Change in volume per atom and distance to the site's neighbours of point defects in crystals that contain tungsten

The table lists the change in volume per atom and distance to the site's neighbours of 10 point defects in crystals that contain tungsten, all calculated with PET-OMat-S+D3(BJ) in UPET 0.3.1.

| crystal | crystal structure | defect | change in volume (%) | mean distance to neighbours (Å) |
|---|---|---|---|---|
| WMoS4 | P-6m2 | Sb-doped, −3% biaxial strain in the (0001) plane, cell of 24 atoms | 0.9 | 2.527 |
| WMo3TeSe7 | Cm | As-doped, cell of 24 atoms | -0.5 | 2.566 |
| W4Te2SeS5 | Cm | 12.5% Ta | 0.1 | 2.474 |
| WSe2 | P6_3/mmc | 6.25% Br, +1% biaxial strain in the (0001) plane | 0.4 | 2.601 |
| WMo3Se4S4 | Cm | 8.33% V | -0.4 | 2.394 |
| W2TeSe2S | P3m1 | 25% Br | 1.3 | 2.723 |
| W3MoSe8 | Pmm2 | Cl-doped, cell of 24 atoms | -0.3 | 2.482 |
| W2TeSe3 | P3m1 | P-doped, cell of 24 atoms | -1.8 | 2.448 |
| WMo3S8 | Imm2 | Cr-doped, cell of 24 atoms | -1.3 | 2.314 |
| W4TeSe7 | P3m1 | Bi-doped, cell of 36 atoms | 1.3 | 2.846 |

Crystals with a larger change in volume per atom mostly have a larger distance to the site's neighbours as well. W4Te2SeS5 with 12.5% Ta and As-doped WMo3TeSe7 go against this tendency. W4Te2SeS5 with 12.5% Ta has the larger change in volume per atom (0.1 % against -0.5 %), yet its distance to the site's neighbours, 2.474 Å, is smaller than that of As-doped WMo3TeSe7, 2.566 Å.